Crystals of two elements: elastic constant C44 and longitudinal speed of sound

This entry holds the elastic constant C44 and longitudinal speed of sound of 8 crystals of two elements, as calculated with PET-OMAD-S in UPET.

| crystal | structure | C44 (GPa) | longitudinal speed of sound (km/s) |
|---|---|---|---|
| Ba3Si2 | P4_32_12 | 21 | 3.32 |
| AlF3 | R-3c | 66 | 6.05 |
| ZrRu | CsCl type | 60 | 5.50 |
| V3Sb | Pm-3n | 73 | 6.06 |
| ZnO | zinc blende | 60 | 5.82 |
| Li3As | P6_3/mmc | 20 | 5.43 |
| Rb2Se | antifluorite | 4 | 2.51 |
| VC | rock salt | 150 | 9.32 |

VC has the highest elastic constant C44 here, at 150 GPa, and Rb2Se the lowest, at 4 GPa. Broadly, a higher elastic constant C44 comes with a higher longitudinal speed of sound in this table, although the pattern is not strict. Ba3Si2 and Li3As go against this tendency. Ba3Si2 has the higher elastic constant C44 (21 GPa against 20 GPa), yet its longitudinal speed of sound is lower (3.32 km/s against 5.43 km/s).